The transverse speed of sound and Young's modulus of crystals of space group P4/mmm that contain cobalt as calculated

For 15 crystals of space group P4/mmm that contain cobalt, the following table gives the transverse speed of sound and Young's modulus. These values come from calculations with MACE-MPA-0, carried out in MACE.

```
crystal     transverse speed of sound (km/s)  Young's modulus (GPa)
CoRuSn4                                1.869                   81.2
SrCo2AsP                               2.465                   95.1
Co3Ni                                  3.491                  279.2
Fe3Co2Ni                               3.133                  210.1
Fe3Co2Pt                               2.399                  165.5
Co2NiCu                                3.216                  237.1
GaCo4Ru3                               3.178                  265.2
Ti2AlCo                                2.851                  115.7
Co2RhMo                                3.604                  341.1
ZnFe2Co4Si                             3.305                  231.4
CdFeCo2                                2.792                  177.1
AlCo2Ag                                2.638                  145.8
Co7Cu                                  3.232                  241.1
Al4CoRh                                3.780                  173.7
Co2NiPt                                3.036                  294.0
```

If we order the crystals by transverse speed of sound, we see that those with a higher transverse speed of sound mostly also have a higher Young's modulus, though not in every case. Al4CoRh and Co2NiPt run against this tendency. Al4CoRh has the higher transverse speed of sound (3.780 km/s against 3.036 km/s), while its Young's modulus of 173.7 GPa is lower than the 294.0 GPa of Co2NiPt. The Young's modulus ranges from 81.2 GPa for CoRuSn4 up to 341.1 GPa for Co2RhMo, so these two crystals mark the lowest and the highest Young's modulus in the table.